# Minimum direct gap, effective hole mass and effective electron mass for a set of crystals of three elements

Listed below are the minimum direct gap, effective hole mass and effective electron mass of 13 crystals of three elements. All values were obtained from mBJ calculations in VASP 6.6.1. All crystal structures were relaxed beforehand with PBEsol.

| crystal | structure | minimum direct gap (eV) | hole mass (mₑ) | electron mass (mₑ) |
|---|---|---|---|---|
| Ga2InSb3 | R3 | 0.328 | 0.1 | 0.04 |
| Cd2HgSe3 | I-4m2 | 1.223 | 0.3 | 0.13 |
| AlInS3 | R3c | 2.868 | 0.8 | 0.21 |
| Cd3SeS2 | I-4m2 | 2.325 | 0.5 | 0.22 |
| CaMg2Sb2 | P-3m1 | 1.965 | 0.3 | 0.34 |
| SnSb2O6 | P-31m | 2.222 | 0.6 | 0.41 |
| ScInO3 | R32 | 5.020 | 1.6 | 0.49 |
| Ag3AsSe3 | R3c | 1.395 | 0.4 | 0.53 |
| GeTeO4 | Cmmm | 2.267 | 0.6 | 0.83 |
| K3LiGe4 | Pnma | 1.849 | 1.6 | 0.99 |
| HfSO | P2_13 | 4.701 | 0.7 | 1.07 |
| ZrPtGe | half-Heusler | 1.998 | 0.4 | 1.19 |
| MnSiN2 | Pna2_1 | 2.755 | 1.5 | 2.78 |

A larger minimum direct gap is mostly accompanied by a larger effective hole mass in this table. Cd3SeS2 and K3LiGe4 do not follow this trend. Cd3SeS2 has the larger minimum direct gap (2.325 eV against 1.849 eV), but its effective hole mass is smaller (0.5 mₑ against 1.6 mₑ).